The density and volume per atom shown here for 17 crystals of space group Pnma come from optB88-vdW calculations run in SIESTA. The mean atomic mass column comes straight from the chemical formula, not from the calculations.

```json
[
  {"crystal": "PbICl", "mean atomic mass (u)": 123.2, "density (g/cm³)": 6.728, "volume per atom (Å³)": 30.402},
  {"crystal": "SnICl", "mean atomic mass (u)": 93.7, "density (g/cm³)": 5.159, "volume per atom (Å³)": 30.155},
  {"crystal": "GeICl", "mean atomic mass (u)": 78.3, "density (g/cm³)": 4.442, "volume per atom (Å³)": 29.278},
  {"crystal": "SnSe", "mean atomic mass (u)": 98.8, "density (g/cm³)": 5.745, "volume per atom (Å³)": 28.571},
  {"crystal": "SnS", "mean atomic mass (u)": 75.4, "density (g/cm³)": 4.835, "volume per atom (Å³)": 25.890},
  {"crystal": "BaH2", "mean atomic mass (u)": 46.4, "density (g/cm³)": 4.179, "volume per atom (Å³)": 18.454},
  {"crystal": "BaF2", "mean atomic mass (u)": 58.4, "density (g/cm³)": 5.384, "volume per atom (Å³)": 18.024},
  {"crystal": "PtGe", "mean atomic mass (u)": 133.9, "density (g/cm³)": 12.883, "volume per atom (Å³)": 17.253},
  {"crystal": "PdGe", "mean atomic mass (u)": 89.5, "density (g/cm³)": 8.755, "volume per atom (Å³)": 16.981},
  {"crystal": "ZrPtSi", "mean atomic mass (u)": 104.8, "density (g/cm³)": 10.377, "volume per atom (Å³)": 16.770},
  {"crystal": "ZrIrSi", "mean atomic mass (u)": 103.8, "density (g/cm³)": 10.506, "volume per atom (Å³)": 16.413},
  {"crystal": "IrGe", "mean atomic mass (u)": 132.4, "density (g/cm³)": 13.458, "volume per atom (Å³)": 16.340},
  {"crystal": "PbF2", "mean atomic mass (u)": 81.7, "density (g/cm³)": 8.391, "volume per atom (Å³)": 16.174},
  {"crystal": "NbIrSi", "mean atomic mass (u)": 104.4, "density (g/cm³)": 11.393, "volume per atom (Å³)": 15.217},
  {"crystal": "TaIrSi", "mean atomic mass (u)": 133.8, "density (g/cm³)": 14.703, "volume per atom (Å³)": 15.106},
  {"crystal": "YAlO3", "mean atomic mass (u)": 32.8, "density (g/cm³)": 5.198, "volume per atom (Å³)": 10.471},
  {"crystal": "Ni3B", "mean atomic mass (u)": 46.7, "density (g/cm³)": 8.196, "volume per atom (Å³)": 9.466}
]
```

On the whole, a higher density goes along with a higher mean atomic mass in this table. Not every pair fits. The density of Ni3B is higher than that of SnICl (8.196 g/cm³ against 5.159 g/cm³), and still the mean atomic mass of Ni3B is lower (46.7 u against 93.7 u). SnICl has the heavier atoms but is still the less dense of the two. Its atoms take up more room, at 30.155 Å³ each compared with 9.466 Å³ for Ni3B. Because density is mean atomic mass divided by volume per atom, that is enough to put SnICl behind. A further case is PdGe compared with PbICl. With 8.755 g/cm³ against 6.728 g/cm³, the density of PdGe is higher, yet its mean atomic mass is lower: 89.5 u for PdGe and 123.2 u for PbICl. The density of PbICl is lower than that of PdGe, even though its atoms are heavier. The reason is that they take up more room: 30.402 Å³ per atom against 16.981 Å³. Since density is the mean atomic mass divided by the volume per atom, the extra volume more than cancels the extra mass. The mean density is 12.515 g/cm³ across the 4 crystals that contain iridium, compared with 6.944 g/cm³ across the others.